For 8 crystals that contain sulfur the calculated formation energies are given below. The calculations used PBEsol and were run in GPAW 26.7.0. The mean atomic mass column comes from the formulas, not from the calculations.

```
crystal     structure  mean atomic mass (u)  formation energy (eV/atom)
CdFe4P4S       I4/mmm                 49.17                      0.1318
Mg3Cd5SeS7       P3m1                 58.65                     −0.9207
ZrHfSn2S8        C2/m                 63.63                     −0.9591
RbLaSn2S6      P4/mmm                 65.42                     −0.9216
CuAgHgGeS4        I-4                 71.61                     −0.2980
Ag6BiPS6           R3                 77.11                     −0.1209
In4Se3S          P2_1                 91.03                     −0.4906
In4Te2SeS          Cm                103.19                     −0.3215
```

The highest formation energy in the table belongs to CdFe4P4S (0.1318 eV/atom), the lowest to ZrHfSn2S8 (−0.9591 eV/atom). In this table I see no clear relation between mean atomic mass and formation energy.